The 6 crystals of space group P3m1 that contain sulfur below are listed with their formation energy and band gap, computed by PBEsol in VASP 6.6.1. The mean atomic mass is not a calculated result. It follows from the chemical formula.

| crystal | mean atomic mass (u) | formation energy (eV/atom) | band gap (eV) |
|---|---|---|---|
| GaAuS2 | 82.70 | −0.24 | 0.0 |
| FeCu2Se2S | 62.16 | −0.13 | 0.0 |
| In2CS | 68.43 | 0.26 | 0.0 |
| Cd6Se5S | 91.78 | −0.56 | 0.5 |
| Mn5PbS6 | 56.19 | −0.35 | 0.0 |
| Zn2Cd4Se3S3 | 76.12 | −0.60 | 0.6 |

A higher formation energy mostly goes with a smaller band gap in these crystals.